# Results for single layers: band gap, in-plane Young's modulus and mean nearest-neighbour distance

This table gives calculated values of the band gap, in-plane Young's modulus and mean nearest-neighbour distance for 7 single layers. All calculations were carried out with PBEsol+D3(BJ) in GPAW 26.7.0.

\begin{tabular}{lrrr}
\hline
crystal & band gap (eV) & in-plane Young's modulus (N/m) & mean nearest-neighbour distance (Å) \\
\hline
As & 0.00 & 42 & 2.457 \\
BSb & 0.32 & 91 & 2.128 \\
Ga2TeSe & 1.28 & 66 & 2.490 \\
Sb & 0.00 & 40 & 2.833 \\
In2TeSe & 1.16 & 49 & 2.709 \\
BN & 4.65 & 278 & 1.444 \\
Al2TeSe & 1.38 & 65 & 2.535 \\
\hline
\end{tabular}

Of the crystals in the table, BN has the highest in-plane Young's modulus (278 N/m) and Sb the lowest in-plane Young's modulus (40 N/m). There is a general tendency for the mean nearest-neighbour distance to fall as the in-plane Young's modulus rises: a higher in-plane Young's modulus mostly goes with a smaller mean nearest-neighbour distance. Al2TeSe and As go against this tendency. The in-plane Young's modulus is higher for Al2TeSe (65 N/m) than for As (42 N/m), whereas the mean nearest-neighbour distance of Al2TeSe, 2.535 Å, is larger than that of As, 2.457 Å.